# Density, volume per atom and minimum direct gap for crystals that contain nitrogen, as calculated

The following table holds 8 crystals that contain nitrogen. For each of them the density, volume per atom and minimum direct gap were calculated with revPBE+D3(BJ), and the program used was Quantum ESPRESSO.

```
crystal	structure	density (g/cm³)	volume per atom (Å³)	minimum direct gap (eV)
AlN	wurtzite	3.3	10.31	4.361
GaAlN2	P3m1	4.8	10.85	3.014
B4PN3	P-43m	3.4	7.14	1.762
InAlN2	R3m	5.5	12.81	0.881
AlBAsN	P-6m2	3.7	14.39	0.829
Ga3InN4	P3m1	6.3	12.43	0.759
Ga3AsN4	P3m1	5.7	12.46	0.734
GaInN2	P3m1	6.6	13.44	0.393
```

Crystals with a larger minimum direct gap mostly have a lower density. One exception: GaAlN2 has a larger minimum direct gap than B4PN3 (3.014 eV against 1.762 eV), while its density is higher (4.8 g/cm³ against 3.4 g/cm³). The 3 crystals that contain indium have a mean minimum direct gap of 0.678 eV, the others one of 2.140 eV.